## Computed minimum direct gaps of selected crystals that contain selenium

Table contents: minimum direct gaps of 11 crystals that contain selenium, from rev-vdW-DF2 calculations performed with Quantum ESPRESSO 7.5. Mean atomic masses are derived from the formulae and do not result from the calculations.

| crystal | structure | minimum direct gap (eV) | mean atomic mass (u) |
|---|---|---|---|
| Sn2TeSe | C2/m | 0.37 | 111.0 |
| SbSeI | Pnma | 1.32 | 109.2 |
| GeBiSbSe4 | Cm | 0.35 | 102.8 |
| Sc6Sn3Te11Se | Cm | 0.65 | 100.4 |
| Ge2SnTe2Se | P3m1 | 0.50 | 99.7 |
| MgPbSe2 | Cm | 1.00 | 97.4 |
| Mo2TeSe3 | P3m1 | 1.03 | 92.7 |
| GeSnSe2 | Pma2 | 0.55 | 87.3 |
| MoSe3 | Pnma | 0.21 | 83.2 |
| Mo4Se7S | Pm | 1.10 | 80.7 |
| Sn6SeO5 | Amm2 | 1.03 | 72.6 |

The minimum direct gap of SbSeI, 1.32 eV, is the maximum of the set. The minimum, 0.21 eV, belongs to MoSe3. No clear relation between minimum direct gap and mean atomic mass is apparent in this set.